### Lead-doped crystals: calculated substitution energy and change in volume per atom

The following table gives calculated substitution energy and change in volume per atom for 16 lead-doped crystals. The calculations used PBEsol and were carried out in the unnamed plane-wave code.

```
crystal	crystal structure	defect	substitution energy (eV)	change in volume (%)
Cr2WP3	P-6m2	Pb-doped, cell of 24 atoms	6.4	7.1
SrCuAs	P6_3/mmc	Pb-doped, cell of 24 atoms	1.7	4.9
SiO2	P3_221	Pb-doped, cell of 27 atoms	7.5	4.6
Cu2ZnSnS4	I-4	Pb-doped, cell of 32 atoms	1.8	3.8
ScTaO4	P2/c	Pb-doped, cell of 24 atoms	7.6	3.7
Al7Cu	P2/m	Pb-doped, cell of 32 atoms	1.4	3.1
Ca4GeN4	P2_1/c	Pb-doped, cell of 36 atoms	3.3	2.8
PtN2	Pa-3	Pb-doped, cell of 48 atoms	3.0	2.1
Sc2Ge2Te4Se	Cm	Pb-doped, cell of 36 atoms	2.7	2.0
Al2In3SbAs4	Cm	Pb-doped, cell of 30 atoms	1.2	1.7
WMo2	C2/m	Pb-doped, cell of 36 atoms	2.8	1.2
Al2In3As5	R3m	Pb-doped, cell of 40 atoms	1.3	1.2
Ti	P6/mmm	Pb-doped, cell of 36 atoms	-0.1	0.9
InPd3	I4/mmm	Pb-doped, cell of 32 atoms	0.7	0.6
SnSe	rock salt	Pb-doped, cell of 32 atoms	-0.1	0.5
BaZnPdSb2	P4/nmm	Pb-doped, cell of 30 atoms	0.5	0.4
```

The largest change in volume per atom in the table belongs to Pb-doped Cr2WP3, and the smallest change in volume per atom belongs to Pb-doped BaZnPdSb2. Sorting by substitution energy and by change in volume per atom gives broadly similar orders, since crystals with a higher substitution energy tend to have a larger change in volume per atom.

A counterexample: Pb-doped Ca4GeN4 (substitution energy 3.3 eV, change in volume per atom 2.8 %) and Pb-doped SrCuAs (substitution energy 1.7 eV, change in volume per atom 4.9 %). The substitution energy of Pb-doped Ca4GeN4 is higher, yet its change in volume per atom is smaller. Averaged over the 3 crystals that contain copper, the change in volume per atom is 3.9 %, compared with 2.2 % for the remaining crystals.

We consider neutral defects only, and the energies assume atoms are exchanged with the pure elements.